The table lists 7 crystals that contain selenium with their density of states near the Fermi level, band gap and volume per atom. All values were calculated with PBEsol in VASP.

```
crystal            structure  DOS within 0.2 eV of the Fermi level (states/eV per atom)  band gap (eV)  volume per atom (Å³)
SrSnSe3     cubic perovskite                                                       0.49           0.00                  28.8
Cd4TeSe3               Pm-3m                                                       0.31           0.00                  23.6
AuBiSe4                 P2/m                                                       0.17           0.00                  25.2
LuPb2AsSe6            P4/mmm                                                       0.65           0.00                  27.8
La8Se                  P-62m                                                       1.42           0.00                  32.5
La2CuP2Se              P-6m2                                                       0.82           0.00                  29.5
MgSe2                   R-3m                                                       0.12           0.00                  24.5
```

In most cases, a crystal with a larger volume per atom also has a higher density of states near the Fermi level. This is a tendency, not a law. LuPb2AsSe6 and SrSnSe3 are a counterexample. With 28.8 Å³ against 27.8 Å³, SrSnSe3 has the larger volume per atom. But its density of states near the Fermi level is lower: 0.49 states/eV per atom, against 0.65 states/eV per atom for LuPb2AsSe6. Of all crystals here, La8Se has the largest volume per atom. Its value is 32.5 Å³. The smallest volume per atom belongs to Cd4TeSe3, with 23.6 Å³.